Listed: formation energy, minimum direct gap and volume per atom of 6 crystals that contain sodium. All values were calculated with BLYP in SIESTA 5.4.2.

| crystal | structure | formation energy (eV/atom) | minimum direct gap (eV) | volume per atom (Å³) |
|---|---|---|---|---|
| NaLaHf2O6 | I-42m | -3.46 | 3.75 | 13.98 |
| NaLaZr2O6 | I-42m | -3.39 | 3.52 | 14.28 |
| NaLiTa2O6 | R32 | -2.90 | 2.83 | 11.88 |
| NaLiNb2O6 | R3 | -2.81 | 3.07 | 12.17 |
| NaLaSn2O6 | I-42m | -2.04 | 0.97 | 14.14 |
| KNaTe | Pnma | -1.19 | 1.93 | 36.50 |

The formation energy and the minimum direct gap tend to move in opposite directions. An exception is NaLiNb2O6: its formation energy is higher than that of NaLiTa2O6 (-2.81 eV/atom against -2.90 eV/atom), yet its minimum direct gap is larger (3.07 eV against 2.83 eV). The highest formation energy in the table is found for KNaTe (-1.19 eV/atom), the lowest for NaLaHf2O6 (-3.46 eV/atom). With BLYP, volumes are usually slightly overestimated, and the densities are correspondingly slightly too low.